Minimum direct gap, ionisation energy and electron affinity for films with (11-20) faces

GPAW calculations with revPBE give the minimum direct gap, ionisation energy and electron affinity listed here for 8 films with (11-20) faces. All geometries come from an earlier relaxation with PBE.

| crystal | crystal structure | film | minimum direct gap (eV) | ionisation energy (eV) | electron affinity (eV) |
|---|---|---|---|---|---|
| KNaCl2(11-20) | R-3m | 6.4 Å | 4.11 | 5.631 | 1.52 |
| BN(11-20) | wurtzite | 5.1 Å | 3.98 | 6.435 | 2.46 |
| NaYS2(11-20) | R-3m | 8.0 Å | 2.54 | 4.952 | 2.41 |
| MgZnO2(11-20) | P3m1 | 6.6 Å | 2.29 | 5.635 | 3.35 |
| MgPbSeS(11-20) | R3m | 8.1 Å | 2.14 | 5.082 | 3.08 |
| GaAlSb2(11-20) | R3m | 4.4 Å | 1.52 | 4.724 | 3.45 |
| Hg2TeSe(11-20) | P3m1 | 9.1 Å | 0.82 | 5.245 | 4.42 |
| GaInAsN(11-20) | P3m1 | 7.4 Å | 0.57 | 4.507 | 4.17 |

The highest ionisation energy belongs to BN(11-20) (6.435 eV), the lowest to GaInAsN(11-20) (4.507 eV). Crystals with a higher ionisation energy mostly have a larger minimum direct gap as well.

An exception: Hg2TeSe(11-20) has a higher ionisation energy than NaYS2(11-20) (5.245 eV against 4.952 eV), while its minimum direct gap is smaller (0.82 eV against 2.54 eV). A similar ionisation energy need not mean a similar minimum direct gap. KNaCl2(11-20) has 5.631 eV and 4.11 eV, MgZnO2(11-20) has 5.635 eV and 2.29 eV.